Table of minimum optical phonon frequency and shear modulus for crystals of three elements

The following table covers 7 crystals of three elements. Their minimum optical phonon frequency and shear modulus are not measured values but results of PBEsol calculations that I carried out with Quantum ESPRESSO 7.5. Unlike the other columns, the mean atomic mass was not calculated but derived from the formula of each crystal.

| crystal | structure | min. optical phonon at Γ (cm⁻¹) | mean atomic mass (u) | shear modulus (GPa) |
|---|---|---|---|---|
| LaRh2Si2 | I4/mmm | 125.1 | 80.18 | 86 |
| GaInN2 | R3m | 102.5 | 53.14 | 70 |
| Sc3MoN | Pm-3m | 137.8 | 48.96 | 60 |
| RbClO4 | P4_2/nmc | 36.0 | 30.82 | 5 |
| Li2SnO3 | Cmc2_1 | 97.7 | 30.10 | 28 |
| ZnSiO3 | C2/m | 108.2 | 28.29 | 64 |
| Li5BrCl4 | Immm | 82.4 | 25.64 | 22 |

Where one crystal has a higher shear modulus than another, its minimum optical phonon frequency is in most cases higher too. The tendency does not hold for GaInN2 and Sc3MoN. The shear modulus is 70 GPa for GaInN2 and 60 GPa for Sc3MoN, so it is higher for GaInN2, whereas the minimum optical phonon frequency of GaInN2 (102.5 cm⁻¹) is lower than that of Sc3MoN (137.8 cm⁻¹).

The mean minimum optical phonon frequency is 80.6 cm⁻¹ for the 3 crystals that contain oxygen and 112.0 cm⁻¹ for the others. At 137.8 cm⁻¹, the minimum optical phonon frequency of Sc3MoN is the highest in the set. The lowest minimum optical phonon frequency belongs to RbClO4, with 36.0 cm⁻¹.